Calculations with revTPSS, run in VASP, provide the band gaps of the 15 crystals that contain oxygen listed below. The underlying structures are those obtained from an earlier relaxation with r2SCAN. The mean atomic mass is obtained from the formula, not from the computational results.

```
crystal,structure,mean atomic mass (u),band gap (eV)
Mg3Hg2O5,Immm,55.41,0.00
HfSiO4,P-42_1m,45.10,3.22
ZrNbO4,Pmmn,41.35,0.00
Ca3ZnO4,Cmmm,31.20,2.99
AlRu2BiO6,R3,53.41,0.00
LaScO3,P3m1,46.37,3.65
GeO2,rutile,34.88,1.88
TiIrW2O8,Cmm2,61.31,0.00
Hf3SnO8,Immm,65.18,2.87
Ge3SnO8,Immm,38.72,1.57
KHf2AlO6,P4/mmm,51.91,0.19
AlCuO2,P6_3/mmc,30.63,1.94
AlCuO2,P3m1,30.63,0.00
AlAgO2,P6_3/mmc,41.71,1.52
ZnCdSn2O6,R3,51.12,1.06
```

For Ca3ZnO4 the mean atomic mass is 31.20 u and for AlCuO2 (P3m1) it is 30.63 u, nearly the same value, but the band gap is 2.99 eV for the former and 0.00 eV for the latter. The mean atomic mass and the band gap show no evident connection across these crystals. Such calculations leave open whether every crystal listed can be made. Some exist only on paper.